Calculated formation energy and volume per atom of crystals that contain carbon

For 10 crystals that contain carbon, the table gives the formation energy and volume per atom as obtained from SevenNet-l3i5 calculations carried out with SevenNet. The mean atomic mass is simply obtained from the formula, whereas the other values come from the calculations.

| crystal | structure | mean atomic mass (u) | formation energy (eV/atom) | volume per atom (Å³) |
|---|---|---|---|---|
| GeCO4 | P4/nbm | 24.77 | −0.72 | 8.348 |
| Cr8B3C | P422 | 38.37 | −0.35 | 9.333 |
| Al2CO | P-6m2 | 20.49 | −1.23 | 10.683 |
| Nb2W3C2N3 | Pm | 80.34 | −0.44 | 10.745 |
| ZrSi4C5 | R3m | 26.36 | −0.10 | 11.671 |
| Hf2CN | P-6m2 | 95.75 | −1.28 | 12.308 |
| WMoC | R3m | 97.27 | −0.05 | 12.770 |
| SiGe3C2 | P6_3/mmc | 45.00 | 0.88 | 13.228 |
| GeSn2C | R3m | 80.52 | 0.40 | 20.467 |
| Ge2Sn5C3 | P3m1 | 77.48 | 0.65 | 20.497 |

The highest formation energy in the table belongs to SiGe3C2 (0.88 eV/atom), the lowest to Hf2CN (−1.28 eV/atom). As a rule, though not always, a crystal with a larger volume per atom also has a higher formation energy. Hf2CN and Cr8B3C show that the rule can fail. The volume per atom is larger for Hf2CN (12.308 Å³) than for Cr8B3C (9.333 Å³), whereas the formation energy is lower for Hf2CN (−1.28 eV/atom) than for Cr8B3C (−0.35 eV/atom). Averaged over the 4 crystals that contain germanium, the formation energy is 0.30 eV/atom. For the remaining crystals the mean is −0.57 eV/atom.